# Calculated densities of states near the Fermi level of crystals that contain sulfur

We calculate densities of states near the Fermi level for 8 crystals that contain sulfur with r2SCAN, using the unnamed plane-wave code, and list them below. The crystal structures come from an earlier relaxation with rVV10. Mean atomic masses come from the chemical formulas, not from the calculations.

| crystal | structure | mean atomic mass (u) | DOS within 0.2 eV of the Fermi level (states/eV per atom) |
|---|---|---|---|
| WSnSe2S2 | Cm | 87.4 | 0.23 |
| HfVS4 | C2/m | 59.6 | 0.34 |
| CrPS3 | C2/m | 35.8 | 0.35 |
| PtMoS4 | P-6m2 | 69.9 | 0.47 |
| VSnS4 | C2/m | 49.6 | 0.47 |
| PtWSe2S2 | P2/m | 100.2 | 0.52 |
| TaMoTe3S | P3m1 | 115.3 | 0.57 |
| ReMoTe3S | P3m1 | 116.2 | 0.66 |

- Across the table, densities of states near the Fermi level and mean atomic masses mostly rise together.
- Exceptions exist, among them VSnS4 and WSnSe2S2. The density of states near the Fermi level of VSnS4 is higher (0.47 states/eV per atom versus 0.23 states/eV per atom), while its mean atomic mass is lower (49.6 u versus 87.4 u).
- The mean density of states near the Fermi level is 0.57 states/eV per atom for the 3 crystals that contain molybdenum and 0.38 states/eV per atom for all others.
- At the top in density of states near the Fermi level stands ReMoTe3S with 0.66 states/eV per atom, at the bottom WSnSe2S2 with 0.23 states/eV per atom.